Below are the change in volume per atom, distance to the site's neighbours and substitution energy of 11 cadmium-doped crystals. They were calculated with SevenNet-l3i5. The program was SevenNet.

```
crystal	crystal structure	defect	change in volume (%)	mean distance to neighbours (Å)	substitution energy (eV)
Ga4Sb3P	P-43m	Cd-doped, cell of 32 atoms	1.197	2.742	0.11
MnCu2SnS4	I-42m	Cd-doped, cell of 32 atoms	2.665	2.547	-0.29
CaAgP	P-62m	Cd-doped, cell of 27 atoms	1.014	3.071	0.03
Mg3H3N	Pm-3m	Cd-doped, cell of 28 atoms	2.274	2.206	2.22
LiAlS2	P3m1	Cd-doped, cell of 36 atoms	0.908	2.626	1.17
AlGaO3	Cm	Cd-doped, cell of 30 atoms	3.594	2.102	4.55
AlGa2In3P6	C2	Cd-doped, cell of 36 atoms	-0.126	2.564	0.53
Cu4O3	I4_1/amd	Cd-doped, cell of 28 atoms	3.511	2.248	-0.50
Ni2AuSn	P4/mmm	Cd-doped, cell of 32 atoms	-0.111	2.813	0.18
Cr4AlCuS8	F-43m	Cd-doped, cell of 28 atoms	2.334	2.624	1.46
Al4As3P	Pmm2	Cd-doped, cell of 32 atoms	1.387	2.646	0.91
```

No crystal in the table has a change in volume per atom above that of Cd-doped AlGaO3, which is 3.594 %. None has a change in volume per atom below that of Cd-doped AlGa2In3P6, which is −0.126 %. The table shows a tendency. The change in volume per atom mostly falls as the distance to the site's neighbours grows.

Cd-doped Ga4Sb3P and Cd-doped AlGa2In3P6 form an exception. Cd-doped Ga4Sb3P has the larger distance to the site's neighbours of the two, with 2.742 Å against 2.564 Å. Its change in volume per atom, however, is larger, with 1.197 % against −0.126 %. The tendency also fails for Cd-doped MnCu2SnS4 and Cd-doped Mg3H3N. Here Cd-doped MnCu2SnS4 has a larger distance to the site's neighbours (2.547 Å versus 2.206 Å). Its change in volume per atom, however, is larger (2.665 % versus 2.274 %). The mean change in volume per atom is 2.837 % for the 3 crystals that contain copper. It is 1.267 % for all other crystals. Every defect is neutral. The pure elements serve as the source and sink of the exchanged atoms.